## Density of states near the Fermi level and maximum atomic spin moment of point defects in crystals that contain oxygen: calculated values

Calculated values of the density of states near the Fermi level and maximum atomic spin moment are reported here for 6 point defects in crystals that contain oxygen. All calculations were carried out in CP2K at the PBEsol level. The structures used here had been relaxed beforehand with r2SCAN.

\begin{tabular}{lrrrr}
\hline
crystal & crystal structure & defect & DOS within 0.4 eV of the Fermi level (states/eV per atom) & max. spin moment of an atom (μB) \\
\hline
RuBi6O12 & R-3 & Bi vacancy, cell of 37 atoms & 0.262 & 0.187 \\
Rh2WO6 & P4\_2/mnm & Cr-doped, cell of 36 atoms & 0.361 & 2.189 \\
Ba2MnMoO6 & Fm-3m & 25\% Rb & 0.157 & 4.191 \\
Sr2ZrRuO6 & I4/m & 16.7\% F & 0.371 & 0.795 \\
CoPdO2 & R-3m & 25\% Fe & 0.724 & 0.000 \\
HfTi2VO8 & Cmm2 & Bi-doped, cell of 24 atoms & 0.158 & 0.898 \\
\hline
\end{tabular}

The density of states near the Fermi level ranges from 0.157 states/eV per atom for Ba2MnMoO6 with 25% Rb to 0.724 states/eV per atom for CoPdO2 with 25% Fe. Crystals with a higher density of states near the Fermi level tend to have a smaller maximum atomic spin moment. An exception is found in Cr-doped Rh2WO6 and the Bi vacancy in RuBi6O12: the density of states near the Fermi level of Cr-doped Rh2WO6 is higher (0.361 states/eV per atom against 0.262 states/eV per atom), yet its maximum atomic spin moment is larger (2.189 μB against 0.187 μB).